Listed below are the surface energy and mean nearest-neighbour distance of 6 films that contain tin, as calculated with PBE+D3 in CP2K 2026.2.

| crystal | crystal structure | film | surface energy (J/m²) | mean nearest-neighbour distance (Å) |
|---|---|---|---|---|
| GeSnO4(010) | Cmmm | 13.3 Å | 1.2 | 1.958 |
| Si2GeSnC2(11-20) | P3m1 | 5.3 Å | 1.1 | 1.976 |
| CuAuSn2(010) | Pnnm | 10.9 Å | 0.9 | 2.677 |
| Sn4P3(10-11) | R-3m | 6.9 Å | 0.7 | 2.678 |
| Ge2SnPb(11-20) | P3m1 | 4.5 Å | 0.6 | 2.701 |
| SnO2(001) | Pa-3 | 7.7 Å | 1.7 | 2.055 |

The largest mean nearest-neighbour distance in the table is found for Ge2SnPb(11-20) (2.701 Å), and the smallest mean nearest-neighbour distance for GeSnO4(010) (1.958 Å). An inverse relation between surface energy and mean nearest-neighbour distance is seen: the crystals with a higher surface energy mostly show a smaller mean nearest-neighbour distance. Counter to the trend, SnO2(001) shows a mean nearest-neighbour distance of 2.055 Å, which is larger than the 1.958 Å found for GeSnO4(010), even though SnO2(001) has the higher surface energy (1.7 J/m² against 1.2 J/m²).